Below are mean nearest-neighbour distance and band gap for 11 crystals that contain chlorine. These are calculated values, obtained with r2SCAN+rVV10 in VASP. The atomic mass column is taken from the formula. It was not calculated.

| crystal | structure | mean atomic mass (u) | mean nearest-neighbour distance (Å) | band gap (eV) |
|---|---|---|---|---|
| BaPbAsCl | Pmm2 | 114 | 2.999 | 0.000 |
| InTeCl | P6_3mc | 93 | 2.835 | 0.905 |
| YCl | zinc blende | 62 | 2.678 | 0.000 |
| NbAlBi2Cl2 | P2/m | 101 | 2.672 | 0.000 |
| CdGe2Cl6 | P-3m1 | 52 | 2.665 | 2.834 |
| CaClF | P4/nmm | 32 | 2.541 | 6.267 |
| LiCl | I4/mmm | 21 | 2.445 | 6.319 |
| PdCl2 | C2/m | 59 | 2.315 | 0.753 |
| NbSbN2Cl2 | R3m | 52 | 2.315 | 0.000 |
| CuCl | zinc blende | 49 | 2.308 | 0.927 |
| ReNCl4 | I4 | 57 | 2.088 | 1.088 |

Crystals with a larger band gap mostly have a lower mean atomic mass. An exception: InTeCl has a larger band gap than NbSbN2Cl2 (0.905 eV against 0.000 eV), yet its mean atomic mass of 93 u is higher than the 52 u of NbSbN2Cl2.